Formation energy and minimum optical phonon frequency for crystals of two elements

The table lists 6 crystals of two elements with their formation energy and minimum optical phonon frequency, calculated with PBE+D3 in SIESTA.

```
crystal         formation energy (eV/atom)  min. optical phonon at Γ (cm⁻¹)
GaN (wurtzite)                     -0.6707                            142.3
BaO2 (I4/mmm)                      -2.0666                            149.0
InTe (R3m)                         -0.3622                             35.9
ZnO (wurtzite)                     -1.4877                            116.1
InS (R3m)                          -0.6362                             47.1
InSe (R3m)                         -0.5800                             40.7
```

BaO2 has the highest minimum optical phonon frequency (149.0 cm⁻¹) and InTe the lowest minimum optical phonon frequency (35.9 cm⁻¹). A higher minimum optical phonon frequency tends to go with a lower formation energy, though not in every case. GaN and ZnO run against this. GaN has the higher minimum optical phonon frequency (142.3 cm⁻¹ against 116.1 cm⁻¹), but its formation energy, -0.6707 eV/atom, is higher than the -1.4877 eV/atom of ZnO. InS 47.1 cm⁻¹, InSe 40.7 cm⁻¹, InTe 35.9 cm⁻¹: one element moves down its group of the periodic table, and the minimum optical phonon frequency decreases each time.